Computed lattice parameter a and density for crystals with the Heusler structure

This brief records the lattice parameter a and density calculated for 8 crystals with the Heusler structure. All values came from r2SCAN calculations run in GPAW.

| crystal | a (Å) | density (g/cm³) |
|---|---|---|
| Li2LaIn | 7.130 | 4.9 |
| Li2LaAl | 7.005 | 3.5 |
| Li2LaGa | 6.893 | 4.5 |
| ScAlAu2 | 6.560 | 11.0 |
| MgInPd2 | 6.435 | 8.8 |
| Al2PtIr | 6.077 | 13.1 |
| LiZn2Pt | 6.046 | 10.0 |
| TiNi2Au | 5.983 | 11.2 |

Across the table, the lattice parameter a ranged from 5.983 Å for TiNi2Au to 7.130 Å for Li2LaIn. In general, the lattice parameter a was smaller where the density was higher. Against this, Li2LaIn had a higher density than Li2LaAl (4.9 g/cm³ and 3.5 g/cm³), while its lattice parameter a was larger (7.130 Å and 7.005 Å). Averaged over the 3 crystals that contain lanthanum, the lattice parameter a was 7.009 Å, against 6.220 Å for the rest. Replacing one element by the next in its group did not shift the lattice parameter a the same way each time, as Li2LaAl 7.005 Å, Li2LaGa 6.893 Å, Li2LaIn 7.130 Å showed.